What follows are the calculated band gap, electron affinity and ionisation energy of 11 films that contain gallium. The method was PBEsol, and the program was GPAW.

```
crystal,crystal structure,film,band gap (eV),electron affinity (eV),ionisation energy (eV)
Ga3Sb2P(11-20),P3m1,8.3 Å,0.77,3.90,4.7
GaIn2SbAs2(100),Imm2,6.5 Å,0.26,4.63,4.9
GaIn3Sb2As2(010),Cm,4.4 Å,1.23,3.74,5.0
Ga2InAs3(100),Imm2,6.1 Å,0.26,4.73,5.0
GaAs(11-20),wurtzite,8.0 Å,1.38,3.85,5.2
Ga2AsN(11-20),P3m1,3.6 Å,2.05,3.19,5.2
AlGa2In2As5(010),Cm,4.1 Å,1.56,3.74,5.3
GaAgTeSe(11-20),P3m1,5.8 Å,0.96,4.38,5.3
GaInN2(11-20),P3m1,6.7 Å,0.98,4.61,5.6
AlGa3O6(100),–,"12 Å, Al at the surface",2.47,4.45,6.9
KGaF4(100),I-4m2,11.2 Å,4.90,3.64,8.5
```

Crystals with a larger band gap tend to have a smaller electron affinity. AlGa3O6(100) and GaIn3Sb2As2(010) break the pattern. The band gap of AlGa3O6(100), 2.47 eV, is larger than the 1.23 eV of GaIn3Sb2As2(010). Even so, its electron affinity is larger: 4.45 eV against 3.74 eV. Ga2InAs3(100) has the largest electron affinity in the table. The smallest belongs to Ga2AsN(11-20).